We calculated the densities of states near the Fermi level of 12 crystals that contain tellurium with PBE, using CP2K. The table collects the results. All structures were first relaxed with PBE+D3(BJ). The calculations here then started from them. The mean atomic mass is read off the formula. It is not an output of the calculations.

| crystal | structure | DOS within 0.2 eV of the Fermi level (states/eV per atom) | mean atomic mass (u) |
|---|---|---|---|
| TiTeS | P3m1 | 0.41 | 69 |
| TiTeSe | P-3m1 | 0.44 | 85 |
| TiReTe2S2 | P-6m2 | 0.86 | 92 |
| TaMoTe2S2 | P-6m2 | 0.57 | 99 |
| WTeC | Cmc2_1 | 0.49 | 108 |
| Hf2TeSe2S | P3m1 | 0.37 | 112 |
| ZrHfTe2Se2 | C2/m | 0.19 | 114 |
| ReWTeSe3 | P3m1 | 0.48 | 122 |
| Pt3Te2Se4 | P3m1 | 0.30 | 128 |
| NbPtTe4 | P2/m | 0.64 | 133 |
| TaTe2 | P6_3/mmc | 0.73 | 145 |
| IrTe2 | CdI2 type | 0.59 | 149 |

In this table the density of states near the Fermi level and the mean atomic mass show no clear relation.